## Table of calculated effective hole mass and formation energy for crystals that contain tellurium

For 11 crystals that contain tellurium, the effective hole mass and formation energy were calculated with AM05. The calculations were performed with VASP 6.6.1, and the results are collected in the table.

```
crystal       structure  hole mass (mₑ)  formation energy (eV/atom)
ZnTe             P6_422           0.102                     -0.2707
GaInHgTe4           I-4           0.147                     -0.2804
ZnTe        zinc blende           0.187                     -0.4139
Zn3Te2Se           P3m1           0.190                     -0.4762
ZnCd2Te3         Cmc2_1           0.193                     -0.4067
GaCuTeS              Cc           0.228                     -0.3675
ZnTe           wurtzite           0.231                     -0.4081
Zn4Te2SeS            C2           0.280                     -0.5188
Al4CdAs4Te          R3m           0.326                     -0.3447
Mg6TeSeS4          P3m1           0.459                     -1.1870
K2VAgTe4           Fddd           0.806                     -0.5321
```

The largest effective hole mass in the table is found for K2VAgTe4, at 0.806 mₑ, and the smallest for ZnTe (P6_422), at 0.102 mₑ. In general, a higher formation energy is accompanied by a smaller effective hole mass. An exception to this trend is Al4CdAs4Te: its formation energy is higher than that of Zn3Te2Se (-0.3447 eV/atom vs -0.4762 eV/atom), yet its effective hole mass is larger (0.326 mₑ vs 0.190 mₑ).